# A table of density of states near the Fermi level and work function for films with (100) faces

Calculated values of density of states near the Fermi level and work function for 12 films with (100) faces are collected in the table. All calculations used LDA and were run in SIESTA 5.4.2. Geometries come from a separate, earlier relaxation with r2SCAN.

| crystal | crystal structure | film | DOS within 0.2 eV of the Fermi level (states/eV per atom) | work function (eV) |
|---|---|---|---|---|
| TiTaSi4(100) | C2/m | 20.4 Å | 0.54 | 4.438 |
| TiW3(100) | C2/m | 4.5 Å | 1.44 | 4.557 |
| BaAu2Sn2(100) | P4/nmm | 9.5 Å | 0.54 | 3.626 |
| Al3Cu3Ru4(100) | C2/m | 21.8 Å | 0.79 | 4.100 |
| SrAl4(100) | I4/mmm | 6.6 Å | 0.58 | 3.615 |
| ZnAl4Ni(100) | I422 | 6.0 Å | 0.42 | 4.303 |
| Ag2PdSn(100) | Pmmn | 4.7 Å | 0.52 | 4.536 |
| Al2NiPt(100) | I4/mmm | 6.2 Å | 0.41 | 4.879 |
| NiCu5(100) | C2/m | 11.3 Å | 0.47 | 4.613 |
| ZrTiN(100) | Pmn2_1 | 6.3 Å | 0.97 | 2.721 |
| Cu3Sn(100) | Pmmn | 6.4 Å | 0.37 | 4.735 |
| ZrCuSiP(100) | P4/nmm | 7.1 Å | 0.47 | 4.770 |

The work function broadly decreases as the density of states near the Fermi level increases across the table. Compared with BaAu2Sn2(100), TiW3(100) has a higher density of states near the Fermi level (1.44 states/eV per atom against 0.54 states/eV per atom) but a larger work function (4.557 eV against 3.626 eV), contrary to the trend.